### Crystals that contain selenium: formation energy and density

This table covers 12 crystals that contain selenium. For each of them it gives the formation energy and density. The values come from PBE calculations run in VASP 6.6.1.

\begin{tabular}{lrr}
\hline
crystal & formation energy (eV/atom) & density (g/cm³) \\
\hline
Mg6TeSe2S3 (P4/mmm) & -1.1933 & 3.571 \\
Mg4Zn4TeSe7 (Pm) & -0.9076 & 4.141 \\
Zn4Te2SeS (Pmm2) & -0.5665 & 5.100 \\
ZnCd2TeSeS (Pmn2\_1) & -0.5549 & 5.159 \\
SrRuSe3 (cubic perovskite) & -0.4888 & 5.724 \\
CaLa4ZnSe8 (I-4) & -1.7501 & 5.801 \\
Zn3HgTe2SeS (Cm) & -0.4497 & 5.817 \\
GeSn2Te2Se (P-3m1) & -0.2593 & 6.102 \\
GaInTl2Se4 (I-42m) & -0.5448 & 6.563 \\
EuZn2SeC (P3m1) & -0.2767 & 6.798 \\
HgSn2Se3 (P-3m1) & -0.1978 & 7.074 \\
Hg2SeS (P6\_3mc) & -0.1539 & 7.355 \\
\hline
\end{tabular}

Hg2SeS has the highest density of the table, 7.355 g/cm³. Mg6TeSe2S3 has the lowest, 3.571 g/cm³. Crystals with a higher formation energy mostly have a higher density as well.

Compare Zn4Te2SeS with CaLa4ZnSe8. Zn4Te2SeS has the higher formation energy of the two, -0.5665 eV/atom against -1.7501 eV/atom. Its density is still lower, 5.100 g/cm³ against 5.801 g/cm³. This pair is an exception. The mean density is 4.982 g/cm³ for the 6 crystals that contain tellurium. For the rest it is 6.553 g/cm³.